## Maximum atomic spin moment and band gap of crystals that contain hydrogen

Calculated maximum atomic spin moment and band gap of 6 crystals that contain hydrogen. Method revTPSS, program VASP 6.6.1. The structures used had been relaxed with r2SCAN. The mean atomic mass is not a calculated result. It follows from the formula.

```json
[
  {"crystal": "MnH4Cl2O2 (C2/m)", "max. spin moment of an atom (μB)": 4.5, "band gap (eV)": 2.17, "mean atomic mass (u)": 18},
  {"crystal": "MnHO2 (Cmcm)", "max. spin moment of an atom (μB)": 3.8, "band gap (eV)": 0.00, "mean atomic mass (u)": 22},
  {"crystal": "MnH4BrClO2 (Cm)", "max. spin moment of an atom (μB)": 4.5, "band gap (eV)": 2.18, "mean atomic mass (u)": 23},
  {"crystal": "MnH4Br2O2 (C2/m)", "max. spin moment of an atom (μB)": 4.5, "band gap (eV)": 2.12, "mean atomic mass (u)": 28},
  {"crystal": "CoPtH6 (R-3)", "max. spin moment of an atom (μB)": 0.9, "band gap (eV)": 0.00, "mean atomic mass (u)": 33},
  {"crystal": "FeHSeO (Pm)", "max. spin moment of an atom (μB)": 3.6, "band gap (eV)": 0.00, "mean atomic mass (u)": 38}
]
```

Mostly, a crystal with a larger maximum atomic spin moment also has a larger band gap.